This table reports the elastic constant C12 and lattice parameter a of 8 crystals of space group Pm-3m, calculated with optB88-vdW using SIESTA 5.4.2. The mean atomic mass is not a calculated result but follows directly from the chemical formula.

```
crystal  mean atomic mass (u)  C12 (GPa)   a (Å)
Pb4Se3S                137.22         13  6.2017
Y4PTe3                  96.17         17  6.0560
Cd3SnO                  94.39         61  4.7097
Sr3SnO                  79.51         25  5.1437
Zn4Se3S                 66.31         46  5.3358
Y4PN3                   53.58         56  5.1347
Ca3SnO                  50.99         30  4.8152
Mg4Se3S                 45.77         32  5.4620
```

There is a general tendency for the elastic constant C12 to be lower where the lattice parameter a is larger. One deviation concerns Zn4Se3S and Ca3SnO, where the lattice parameter a is larger for Zn4Se3S (5.3358 Å, compared with 4.8152 Å for Ca3SnO) but the elastic constant C12 of Zn4Se3S (46 GPa) is higher than that of Ca3SnO (30 GPa).

Mg4Se3S and Sr3SnO provide a further exception: with 5.4620 Å, the lattice parameter a of Mg4Se3S is larger than the 5.1437 Å of Sr3SnO, while the elastic constant C12 of Mg4Se3S, at 32 GPa, is higher than that of Sr3SnO (25 GPa). A similar lattice parameter a does not guarantee a similar elastic constant C12: Sr3SnO and Y4PN3 have 5.1437 Å and 5.1347 Å, respectively, but 25 GPa and 56 GPa. Of all entries, Pb4Se3S has the lowest elastic constant C12 at 13 GPa, whereas Cd3SnO reaches 61 GPa, the highest elastic constant C12 listed.